Listed below are the calculated lattice parameter a, lattice parameter b and density of 8 crystals of space group F222 that contain germanium. All values come from PBEsol calculations carried out in GPAW.

```
crystal      a (Å)  b (Å)  density (g/cm³)
TiSiGe      4.8796  8.365              5.6
TiNbSi2Ge2  4.8890  8.428              6.4
ScVGe4      5.0206  8.585              6.7
ZrVGe4      5.0312  8.613              7.5
HfSiGe      5.0938  8.668              9.3
ScNbGe4     5.0945  8.722              7.2
ZrSiGe      5.1356  8.724              6.3
LaVGe4      5.4146  8.911              7.0
```

The largest lattice parameter a in the table belongs to LaVGe4, at 5.4146 Å, and the smallest to TiSiGe, at 4.8796 Å. The two orderings agree entirely: by lattice parameter b and by lattice parameter a, the crystals follow one and the same sequence. For TiSiGe 4.8796 Å, ZrSiGe 5.1356 Å, HfSiGe 5.0938 Å, where one element is replaced by the next one down its group, the lattice parameter a does not follow a single direction.